Below are 11 films with (11-20) faces. Their surface energy, ionisation energy and electron affinity come from calculations with PBE in Quantum ESPRESSO 7.5.

| crystal | crystal structure | film | surface energy (J/m²) | ionisation energy (eV) | electron affinity (eV) |
|---|---|---|---|---|---|
| Al2GaP3(11-20) | P3m1 | 7.8 Å | 0.84 | 5.65 | 4.267 |
| BaCuP(11-20) | P6_3/mmc | 6.3 Å | 0.69 | 3.19 | 2.815 |
| Li3As(11-20) | P6/mmm | 9.0 Å | 0.50 | 4.05 | 2.907 |
| LaYSb2(11-20) | R-3m | 4.5 Å | 0.81 | 4.16 | 3.464 |
| Al4SbAs3(11-20) | R3m | 4.1 Å | 0.50 | 5.48 | 3.691 |
| Li2ZnCdP2(11-20) | R3m | 6.3 Å | 0.57 | 4.36 | 3.438 |
| CaMg2Bi2(11-20) | P-3m1 | 4.8 Å | 0.45 | 4.52 | 3.273 |
| NaYS2(11-20) | R-3m | 6.0 Å | 0.90 | 4.55 | 2.871 |
| Zn4CdSeS4(11-20) | R3m | 3.9 Å | 0.22 | 6.13 | 3.507 |
| Ga3AsP2(11-20) | P3m1 | 7.9 Å | 0.65 | 5.22 | 4.008 |
| AlAs(11-20) | wurtzite | 8.1 Å | 0.64 | 5.52 | 3.780 |

Al2GaP3(11-20) has the largest electron affinity in the table, at 4.267 eV. BaCuP(11-20) has the smallest electron affinity, at 2.815 eV. The electron affinity and the ionisation energy tend to rise together. A crystal with a larger electron affinity usually has a higher ionisation energy too. LaYSb2(11-20) does not fit the trend when compared with NaYS2(11-20). It has the larger electron affinity of the two (3.464 eV and 2.871 eV). However, its ionisation energy is lower (4.16 eV and 4.55 eV). The same happens with Ga3AsP2(11-20) and Zn4CdSeS4(11-20). Ga3AsP2(11-20) has a larger electron affinity than Zn4CdSeS4(11-20), 4.008 eV compared with 3.507 eV. Its ionisation energy is lower, though: 5.22 eV compared with 6.13 eV. The electron affinity of LaYSb2(11-20) (3.464 eV) is close to that of Zn4CdSeS4(11-20) (3.507 eV). The ionisation energy is not close, though. It is 4.16 eV for LaYSb2(11-20) and 6.13 eV for Zn4CdSeS4(11-20). The 3 crystals that contain aluminium have a mean electron affinity of 3.913 eV. For the rest, the mean is 3.285 eV.